Results for films that contain oxygen: minimum direct gap and ionisation energy

The values below were calculated, not measured. They cover minimum direct gap and ionisation energy for 8 films that contain oxygen and were obtained with r2SCANh in the unnamed plane-wave code. Relaxation of the structures had been done with PBEsol, ahead of the calculations listed here.

| crystal | crystal structure | film | minimum direct gap (eV) | ionisation energy (eV) |
|---|---|---|---|---|
| VTlO3(010) | Pbcm | 11.0 Å | 3.724 | 7.6 |
| La3YO6(11-20) | P3m1 | 3.8 Å | 3.966 | 4.8 |
| InCuO2(11-20) | R-3m | 9.9 Å | 1.221 | 4.9 |
| Mg3ZnO4(110) | P4/mmm | 10.6 Å | 4.399 | 5.5 |
| HfCdO3(11-20) | R3c | 11.0 Å | 3.627 | 7.1 |
| HfSiO4(010) | Cmmm | 6.5 Å | 3.532 | 8.3 |
| GaInO3(100) | C2/m | 19.1 Å | 3.255 | 7.5 |
| Cs2CuAuO2(010) | C2/m | 11.6 Å | 1.791 | 2.7 |

Of the crystals listed, Mg3ZnO4(110) had the largest minimum direct gap, 4.399 eV, and InCuO2(11-20) the smallest minimum direct gap, 1.221 eV. Across these crystals, the minimum direct gap showed no clear dependence on the ionisation energy.